# Calculated densities for crystals of two elements

The table below covers 10 crystals of two elements. The densities in it were calculated with PBEsol+D4, using the unnamed code. The mean atomic mass column is just worked out from the formula of each crystal.

| crystal | structure | density (g/cm³) | mean atomic mass (u) |
|---|---|---|---|
| WC | WC type | 15.96 | 97.9 |
| Ta2N | CdI2 type | 15.79 | 125.3 |
| LaBi | rock salt | 8.35 | 173.9 |
| TiCo | CsCl type | 7.08 | 53.4 |
| LaSb | rock salt | 6.56 | 130.3 |
| MoSi2 | I4/mmm | 6.45 | 50.7 |
| CuI | zinc blende | 6.19 | 95.2 |
| BAs | zinc blende | 5.35 | 42.9 |
| Ti3Al | Fm-3m | 4.42 | 42.6 |
| SiC | P6_3mc | 3.26 | 20.0 |

For density, the two ends are WC at 15.96 g/cm³ and SiC at 3.26 g/cm³. Now compare density with mean atomic mass: crystals with a higher density mostly have a higher mean atomic mass too.

Against the trend, WC has a higher density than LaBi, 15.96 g/cm³ against 8.35 g/cm³, and a mean atomic mass that is lower, 97.9 u against 173.9 u. The density of LaBi is lower than that of WC, even with heavier atoms. That comes down entirely to space: the volume per atom is 34.61 Å³ for LaBi and 10.19 Å³ for WC. Compare LaSb and MoSi2. Their density is nearly the same, 6.56 g/cm³ and 6.45 g/cm³, but their mean atomic mass differs clearly, 130.3 u against 50.7 u.